Calculations with optB88-vdW in CP2K gave the mean nearest-neighbour distance, elastic constant C11 and Young's modulus of 8 crystals of space group P3m1 shown in the table.

| crystal | mean nearest-neighbour distance (Å) | C11 (GPa) | Young's modulus (GPa) |
|---|---|---|---|
| CdIBr | 2.91 | 43.62 | 23.2 |
| Sn3Se5S | 2.76 | 96.47 | 44.9 |
| NbWTe2Se2 | 2.67 | 128.33 | 53.3 |
| WSnSe2S2 | 2.58 | 130.43 | 59.3 |
| SiGe | 2.41 | 152.30 | 132.1 |
| WMoSe2S2 | 2.47 | 201.82 | 87.2 |
| InAlN2 | 1.97 | 249.32 | 193.5 |
| TaVMo | 2.69 | 288.44 | 173.0 |

- Mean nearest-neighbour distance and Young's modulus tend to move in opposite directions across the table.
- TaVMo and WSnSe2S2 do not follow this tendency. The mean nearest-neighbour distance of TaVMo is larger (2.69 Å vs. 2.58 Å), yet its Young's modulus is higher than that of WSnSe2S2 (173.0 GPa vs. 59.3 GPa).
- Mean nearest-neighbour distance is almost equal for NbWTe2Se2 (2.67 Å) and TaVMo (2.69 Å), whereas Young's modulus is 53.3 GPa and 173.0 GPa respectively.

These calculations do not show whether all of these crystals can be made. Some exist only on paper.